### Calculated surface energy and mean nearest-neighbour distance of films with (110) faces that contain sulfur

Consider the following 10 films with (110) faces that contain sulfur. Their surface energy and mean nearest-neighbour distance were calculated using UPET at the PET-MAD-S 1.6+D3(BJ) level, and the results are given in the table.

\begin{tabular}{lrrrr}
\hline
crystal & crystal structure & film & surface energy (J/m²) & mean nearest-neighbour distance (Å) \\
\hline
Ba2S3(110) & I4\_1md & 8.6 Å & 0.60 & 2.66 \\
CdS(110) & zinc blende & 12.6 Å & 0.58 & 2.49 \\
BaTiS4(110) & C2/c & 12.7 Å & 0.40 & 2.31 \\
AgGaS2(110) & I-42d & 8.2 Å & 0.61 & 2.29 \\
CuInS2(110) & I-42d & 7.9 Å & 0.68 & 2.29 \\
LaSO(110) & Cmce & 10.9 Å & 1.16 & 2.21 \\
AlCuS2(110) & I-42d & 7.5 Å & 0.79 & 2.21 \\
GaCuS2(110) & I-42d & 3.8 Å & 0.61 & 2.21 \\
BeS(110) & zinc blende & 10.3 Å & 0.89 & 2.06 \\
Ba2MgSO6(110) & Fm-3m & 11.0 Å & 1.48 & 1.93 \\
\hline
\end{tabular}

As a general tendency, where the surface energy is higher, the mean nearest-neighbour distance is smaller. This does not hold for every pair. Although the surface energy of Ba2S3(110) (0.60 J/m²) is higher than that of BaTiS4(110) (0.40 J/m²), the mean nearest-neighbour distance of Ba2S3(110) is larger: 2.66 Å against 2.31 Å.